Calculated substitution energy, maximum atomic spin moment and maximum gap near the Fermi level of point defects in crystals that contain gallium

This table gives calculated values of the substitution energy, maximum atomic spin moment and maximum gap near the Fermi level for 6 point defects in crystals that contain gallium, with every calculation done in the unnamed code at the r2SCAN level.

| crystal | crystal structure | defect | substitution energy (eV) | max. spin moment of an atom (μB) | max. gap near the Fermi level (eV) |
|---|---|---|---|---|---|
| AlGa2InO6 | R3 | Cd-doped, cell of 40 atoms | 7.48 | 0.1 | 2.72 |
| GaTeCl | – | Si-doped, sheet, cell of 36 atoms | 1.88 | 0.1 | 1.55 |
| InGaZnO4 | R3m | Na-doped, cell of 49 atoms | 4.39 | 0.2 | 2.00 |
| AlGaO3 | R-3 | Hg-doped, cell of 40 atoms | 6.95 | 0.2 | 3.51 |
| Ga2TeS2 | I4_1md | Sb-doped, cell of 40 atoms | 1.26 | 0.4 | 1.20 |
| Ga4CdO7 | C2/c | Ni-doped, cell of 24 atoms | 3.49 | 2.0 | 1.44 |

- In most cases, the crystals with a higher substitution energy are also the ones whose maximum gap near the Fermi level is larger, so the two properties tend to rise together.
- Cd-doped AlGa2InO6 does not follow this trend, however: its substitution energy is higher than that of Hg-doped AlGaO3 (7.48 eV against 6.95 eV), yet its maximum gap near the Fermi level, 2.72 eV, is smaller than the 3.51 eV of Hg-doped AlGaO3.
- The two ends of the range of maximum gap near the Fermi level are Hg-doped AlGaO3, with the largest maximum gap near the Fermi level of 3.51 eV, and Sb-doped Ga2TeS2, with the smallest maximum gap near the Fermi level of 1.20 eV.

All defects considered here are neutral, and their energies refer to atoms exchanged with the pure elements.